The table gives calculated values of the band gaps for 18 crystals of four elements. The calculations were done in VASP 6.6.1 with HSE06. A separate method, r2SCAN, was used to relax the crystal structures before these calculations were made. It should be said that the mean atomic mass is taken from the formula and not from the calculations.

| crystal | structure | mean atomic mass (u) | band gap (eV) |
|---|---|---|---|
| CdCu2SnTe4 | Ama2 | 108.6 | 0.5 |
| ZnBePb2As4 | I-4 | 98.6 | 0.2 |
| Zn3CdTe2Se2 | P3m1 | 90.2 | 0.9 |
| In2CdGeAs4 | I-42m | 89.3 | 0.4 |
| In3AgP2Se2 | P-4m2 | 84.0 | 0.9 |
| MgInAsSe | R3m | 73.3 | 1.3 |
| Y2CdP2Br2 | R3m | 73.1 | 1.2 |
| AlIn2As2P | Cm | 72.9 | 1.5 |
| Ba2BiSbO6 | C2/m | 70.1 | 2.8 |
| Ba2HfRuO6 | Fm-3m | 65.0 | 0.0 |
| ZrHf6SnO16 | Amm2 | 64.0 | 5.7 |
| Rb2NbBiO6 | Fm-3m | 56.9 | 1.4 |
| LaSc3Bi2O9 | Cm | 55.7 | 3.3 |
| LaSc4InN6 | C2/m | 43.1 | 1.9 |
| LaScB2S6 | R-3 | 39.8 | 3.0 |
| SrSc2TiO6 | R32 | 32.1 | 3.5 |
| AlB3P2N2 | P3m1 | 18.7 | 1.6 |
| BeAl2SiN4 | I-42m | 18.4 | 4.7 |

The largest band gap is found for ZrHf6SnO16 and the smallest for Ba2HfRuO6, with values of 5.7 eV and 0.0 eV. As a rough trend, the mean atomic mass is lower for crystals whose band gap is larger.

An exception is ZrHf6SnO16: its band gap is larger than that of AlB3P2N2 (5.7 eV against 1.6 eV), yet its mean atomic mass is higher (64.0 u against 18.7 u). Likewise, Zn3CdTe2Se2 does not follow the pattern when it is compared with Ba2HfRuO6. With 0.9 eV for Zn3CdTe2Se2 and 0.0 eV for Ba2HfRuO6, Zn3CdTe2Se2 has the larger band gap, but its mean atomic mass is higher (90.2 u against 65.0 u). The mean band gap is 0.8 eV for the 4 crystals that contain cadmium and 2.3 eV for the others.